### Minimum direct gaps of crystals of space group Cm

The minimum direct gaps tabulated here were calculated for 10 crystals of space group Cm. The calculations used mBJ and were run in VASP. Each structure had already been relaxed with PBEsol, and these calculations were performed on the resulting geometries. The column for mean atomic mass follows from each formula alone and is independent of the calculations.

```
crystal      mean atomic mass (u)  minimum direct gap (eV)
Bi2Sb2Te5Se                137.85                      0.4
MgZn3Hg2Te6                115.60                      1.3
Ge2Sn2Te3Se                105.56                      0.5
MgZn3Hg2Se6                 91.29                      1.5
MgZn3Hg2S6                  67.83                      2.1
GaIn5N6                     60.66                      1.0
ScIn5N6                     58.59                      1.5
ZrHfO4                      55.62                      5.6
MgCdS2                      50.21                      3.6
La3Al3N2O6                  44.41                      3.5
```

Taken as a whole, the table suggests that a smaller minimum direct gap usually accompanies a higher mean atomic mass. An exception is MgZn3Hg2Se6 compared with GaIn5N6: although the mean atomic mass of MgZn3Hg2Se6 is higher (91.29 u against 60.66 u), its minimum direct gap is larger (1.5 eV against 1.0 eV). Of the crystals listed, ZrHfO4 has the largest minimum direct gap, at 5.6 eV, and Bi2Sb2Te5Se the smallest minimum direct gap, at 0.4 eV. The 3 crystals that contain tellurium have a mean minimum direct gap of 0.7 eV, against 2.7 eV for the rest.